Minimum direct gap and lattice parameter a for a set of crystals of space group R-3m

For 7 crystals of space group R-3m, the table shows the minimum direct gap and lattice parameter a. These were obtained from revPBE+D3(BJ) calculations in GPAW 26.7.0.

```json
[
  {"crystal": "K4CdP2", "minimum direct gap (eV)": 1.2, "a (Å)": 5.61},
  {"crystal": "Cs2IF", "minimum direct gap (eV)": 3.8, "a (Å)": 4.76},
  {"crystal": "Cs2BrF", "minimum direct gap (eV)": 4.6, "a (Å)": 4.68},
  {"crystal": "Cs2ClF", "minimum direct gap (eV)": 5.2, "a (Å)": 4.62},
  {"crystal": "CsLuS2", "minimum direct gap (eV)": 2.8, "a (Å)": 3.96},
  {"crystal": "RbLuS2", "minimum direct gap (eV)": 3.1, "a (Å)": 3.93},
  {"crystal": "KLuS2", "minimum direct gap (eV)": 3.1, "a (Å)": 3.90}
]
```

Of all crystals in the table, Cs2ClF has the largest minimum direct gap, at 5.2 eV. The smallest minimum direct gap belongs to K4CdP2, at 1.2 eV. For these crystals, the lattice parameter a and the minimum direct gap appear unrelated. Consider Cs2ClF 5.2 eV, Cs2BrF 4.6 eV, Cs2IF 3.8 eV. Only one element changes, going down its group. The minimum direct gap drops each time.